### Crystals that contain silicon, calculated maximum zone-centre phonon frequency without LO shift and band gap

For 9 crystals that contain silicon, maximum zone-centre phonon frequency without LO shift and band gap were calculated with PBEsol using Quantum ESPRESSO. The results are listed below.

```
crystal,"max. phonon at Γ, no LO shift (cm⁻¹)",band gap (eV)
SiO2 (P2_12_12_1),1183,5.58
Tl2SiF6 (Fm-3m),700,4.80
Si5SnN8 (R-3m),905,2.42
Cu2SiO3 (Cmc2_1),1017,1.34
TiSi3C4 (P-4m2),856,0.97
SiS2 (rutile),520,0.00
Zr2NbSi2 (P4/mbm),442,0.00
NiPdSi (half-Heusler),294,0.00
Hf2SiN4 (spinel),778,0.00
```

The table shows a tendency for maximum zone-centre phonon frequency without LO shift to be higher where band gap is larger. Tl2SiF6 and Cu2SiO3 do not fit this pattern. Band gap is larger for Tl2SiF6 (4.80 eV against 1.34 eV), while its maximum zone-centre phonon frequency without LO shift is lower (700 cm⁻¹ against 1017 cm⁻¹). At the top of the maximum zone-centre phonon frequency without LO shift range is SiO2 with 1183 cm⁻¹. At the bottom is NiPdSi with 294 cm⁻¹.